Calculations with LDA in GPAW 26.7.0 supplied the density of states near the Fermi level, maximum atomic spin moment and degree of spin polarisation near the Fermi level shown for the 6 crystals that contain calcium in this table. Atomic positions and cells were taken from a prior relaxation with PBEsol. The column of mean atomic masses is derived from the formulas and is independent of the calculations.

```
crystal            DOS within 0.2 eV of the Fermi level (states/eV per atom)  max. spin moment of an atom (μB)  degree of spin polarisation (%)  mean atomic mass (u)
CaMn2Bi2 (P-3m1)                                                         1.4                              3.52                             53.2                   114
CaMn2Sb2 (P-3m1)                                                         1.1                              2.66                             35.2                    79
Ca2CoAg (P4/mmm)                                                         1.0                              0.76                             56.9                    62
CaRu2GeO6 (Fm-3m)                                                        0.8                              0.72                             16.0                    41
CaMnSi (P4/nmm)                                                          0.8                              1.72                              6.6                    41
CaTiCd4Sb4 (P2/m)                                                        0.5                              1.04                             65.4                   102
```

Crystals with a higher degree of spin polarisation near the Fermi level tend to have a higher mean atomic mass as well, though the trend is not strict. Compare Ca2CoAg with CaMn2Bi2. The former has the higher degree of spin polarisation near the Fermi level, 56.9 % against 53.2 %, but its mean atomic mass is lower, 62 u against 114 u.